# Crystals of space group P4mm: density and longitudinal speed of sound

I calculated the density and longitudinal speed of sound of 6 crystals of space group P4mm with SevenNet-l3i5+D3(BJ) in SevenNet, and the results are in the table below. The mean atomic mass in the table is not a result of the calculations. It follows directly from the formula.

| crystal | mean atomic mass (u) | density (g/cm³) | longitudinal speed of sound (km/s) |
|---|---|---|---|
| HfTiPb2O6 | 73.7 | 9.04 | 4.7 |
| TiSnPb2O6 | 67.7 | 8.39 | 4.8 |
| Sr2HfTiO6 | 49.8 | 6.30 | 6.5 |
| TiSnO3 | 42.9 | 5.35 | 4.7 |
| ScAl2GaN4 | 28.1 | 4.97 | 9.1 |
| TaNbP2O10 | 35.4 | 4.82 | 6.5 |

Crystals with a higher longitudinal speed of sound mostly have a lower mean atomic mass. Compare TiSnPb2O6 and TiSnO3: the longitudinal speed of sound is higher for TiSnPb2O6 (4.8 km/s, against 4.7 km/s), but the mean atomic mass is higher (67.7 u, against 42.9 u).

These results don't settle whether the crystals can be made. Some of them exist only on paper.